Calculations with vdW-DF-C09, performed in SIESTA 5.4.2, provide the Fermi velocity and volume per atom of 10 crystals that contain bismuth, which are shown in the table.

| crystal | structure | mean Fermi velocity (×10⁵ m/s) | volume per atom (Å³) |
|---|---|---|---|
| LiBi | P4/mmm | 13.523 | 23.689 |
| GaBi | rock salt | 12.623 | 26.358 |
| PdBi2 | I4/mmm | 8.744 | 24.596 |
| PdBi | NiAs type | 8.482 | 22.579 |
| AuBiS2 | Amm2 | 7.379 | 21.648 |
| ZnNiBi2 | P-3m1 | 6.484 | 21.546 |
| NiPdBi2 | P-3m1 | 6.394 | 21.012 |
| NiAuBi2 | P-3m1 | 6.008 | 22.433 |
| CoCuSnBi | P3m1 | 4.619 | 18.535 |
| CuBiS2 | Amm2 | 4.235 | 20.131 |

The volume per atom ranges from 18.535 Å³ for CoCuSnBi to 26.358 Å³ for GaBi. As a rule, though not without exceptions, the crystals whose Fermi velocity is higher are also those whose volume per atom is larger. A case that does not fit is that of ZnNiBi2 and NiAuBi2. The Fermi velocity is 6.484 ×10⁵ m/s for ZnNiBi2 and 6.008 ×10⁵ m/s for NiAuBi2, and the volume per atom is 21.546 Å³ and 22.433 Å³, so the crystal with the higher Fermi velocity here has the smaller volume per atom.